Calculated formation energy, mean nearest-neighbour distance and density of crystals that contain tantalum

The following table gives the formation energy, mean nearest-neighbour distance and density for 12 crystals that contain tantalum. Every entry is the result of an r2SCAN calculation performed with VASP.

\begin{tabular}{lrrrr}
\hline
crystal & structure & formation energy (eV/atom) & mean nearest-neighbour distance (Å) & density (g/cm³) \\
\hline
TaPtIrW & Pmm2 & -0.430 & 2.7616 & 20.05 \\
Ta3W4Mo & Pm & 0.094 & 2.6393 & 16.81 \\
TaNbW2 & Pmmm & -0.051 & 2.7878 & 15.84 \\
Ta2NbRu3 & P4/mmm & -0.338 & 2.6950 & 13.16 \\
Ta3Ge3SnC & Cm & 0.058 & 2.3015 & 11.45 \\
Ta3NbAsP3 & Cm & -0.938 & 2.5391 & 10.30 \\
TaNb5CN2 & Cm & -0.937 & 2.1647 & 9.29 \\
TaNb4VN6 & P-62m & -1.353 & 2.1850 & 9.06 \\
LuYZrTa & Pmm2 & 0.236 & 3.0958 & 9.02 \\
TaNbP2 & Pc & -1.059 & 2.5314 & 8.80 \\
NaTaO3 & Amm2 & -2.905 & 2.0754 & 6.78 \\
TaNbAl6 & Cmmm & -0.432 & 2.7081 & 5.77 \\
\hline
\end{tabular}

I find that mean nearest-neighbour distance and formation energy tend to rise together: where the mean nearest-neighbour distance is larger, the formation energy is usually higher as well. I note an exception in TaNbAl6 and Ta3Ge3SnC. Although TaNbAl6 has a larger mean nearest-neighbour distance (2.7081 Å) than Ta3Ge3SnC (2.3015 Å), its formation energy of -0.432 eV/atom is lower than the 0.058 eV/atom found for Ta3Ge3SnC. The mean nearest-neighbour distance ranges from 2.0754 Å for NaTaO3 to 3.0958 Å for LuYZrTa.